# Maximum atomic spin moment and density of states near the Fermi level of crystals of four elements from calculation

All values of maximum atomic spin moment and density of states near the Fermi level in the table refer to 15 crystals of four elements and were computed with VASP at the PBE+rVV10L level. The crystal structures used in these calculations had previously been relaxed at the PBE level.

| crystal | max. spin moment of an atom (μB) | DOS within 0.2 eV of the Fermi level (states/eV per atom) |
|---|---|---|
| Sr2NbRuO6 (P4/mmm) | 0.89 | 0.24 |
| La2AlFeO6 (P4/mmm) | 2.10 | 0.27 |
| Sr2NbFeO6 (P4/mmm) | 3.24 | 0.28 |
| Sr2HfRuO6 (C2/m) | 1.40 | 0.28 |
| HfTiCrN3 (Imm2) | 2.36 | 0.36 |
| Hf3VCN3 (Amm2) | 0.97 | 0.36 |
| MnFe5Ge2Sn2 (Cm) | 2.21 | 0.53 |
| CrFeBP (Pmn2_1) | 1.19 | 0.60 |
| TiMnSbAs (P3m1) | 3.09 | 0.69 |
| TiMnBiAs (P3m1) | 3.29 | 0.74 |
| HfTiFe2H2 (Amm2) | 0.31 | 0.76 |
| ZrTiFe2H2 (Amm2) | 0.39 | 0.76 |
| Mn6NiIrN2 (Fm-3m) | 2.73 | 1.09 |
| Mn6FeIrN2 (Fm-3m) | 2.82 | 1.25 |
| Mn6CoIrN2 (Fm-3m) | 1.91 | 1.25 |

In this set of crystals, knowing the maximum atomic spin moment gives little indication of the density of states near the Fermi level. Averaged over the 6 crystals that contain manganese, the maximum atomic spin moment is 2.67 μB, compared with 1.43 μB for the others.